## Table of Poisson's ratio and elastic constant C12 for crystals of space group I-4m2

Using SevenNet 0.13.0 and SevenNet-0, the Poisson's ratio and elastic constant C12 were calculated for 14 crystals of space group I-4m2, as listed in the table below.

```
crystal,Poisson's ratio,C12 (GPa)
Zn4CuO5,0.3941,84
ZrGeO4,0.3654,108
Zr2SiSnO8,0.3525,93
Be4CdS5,0.3254,36
SiGeSn2O8,0.3146,72
SrMnNiAs2,0.3130,34
NiPtSi,0.4285,169
Al3SbAs2,0.3186,33
InNiAu2,0.4856,112
VSbO4,0.3453,77
TaInSi2O8,0.3309,89
ZrHfGe2O8,0.3186,83
HfSiGeSnO8,0.3124,70
La2Ti3MnO10,0.3106,87
```

The highest elastic constant C12 belongs to NiPtSi, and the lowest to Al3SbAs2. In general, where the Poisson's ratio is higher, the elastic constant C12 is higher too, with some exceptions. Be4CdS5 and La2Ti3MnO10 go against this: Be4CdS5 has a Poisson's ratio of 0.3254 and La2Ti3MnO10 one of 0.3106, but the elastic constant C12 is 36 GPa for Be4CdS5 and 87 GPa for La2Ti3MnO10, so that of Be4CdS5 is lower.